# Computed values for crystals that contain mercury: density, formation energy and mean nearest-neighbour distance

For 9 crystals that contain mercury, the density, formation energy and mean nearest-neighbour distance were calculated with PET-OMAD-S, using UPET, and are collected in the table below. Unlike the other columns, the mean atomic mass comes from the formula alone and was not calculated.

| crystal | density (g/cm³) | formation energy (eV/atom) | mean nearest-neighbour distance (Å) | mean atomic mass (u) |
|---|---|---|---|---|
| HgPd (P4/mmm) | 15.070 | -0.27 | 2.831 | 154 |
| Sr2CdHg4Sn (R-3m) | 9.877 | -0.46 | 3.144 | 151 |
| Sr2InCdHg4 (R-3m) | 9.905 | -0.45 | 3.172 | 151 |
| HgPbSe2 (P3m1) | 7.059 | -0.23 | 2.721 | 141 |
| HgSe (wurtzite) | 8.053 | -0.20 | 2.655 | 140 |
| NaHg (R-3m) | 7.461 | -0.17 | 3.178 | 112 |
| ZnHg3S4 (Cm) | 6.990 | -0.33 | 2.431 | 99 |
| Mg2HgPbSe4 (P3m1) | 5.420 | -0.70 | 2.633 | 97 |
| Cd3HgS4 (P-43m) | 5.559 | -0.52 | 2.526 | 83 |

With 15.070 g/cm³, the density of HgPd is the highest in the table. The density of Mg2HgPbSe4, 5.420 g/cm³, is the lowest. The mean atomic mass mostly follows the density: crystals with a higher density generally show a higher mean atomic mass.

Not every pair follows the tendency. HgSe has the higher density (8.053 g/cm³, compared with 7.059 g/cm³ for HgPbSe2), yet its mean atomic mass is lower (140 u, compared with 141 u). Density is mean atomic mass over volume per atom. The mean atomic mass of HgPbSe2 is higher than that of HgSe, but its volume per atom of 33.271 Å³, against 28.825 Å³, is large enough to make HgPbSe2 the less dense crystal.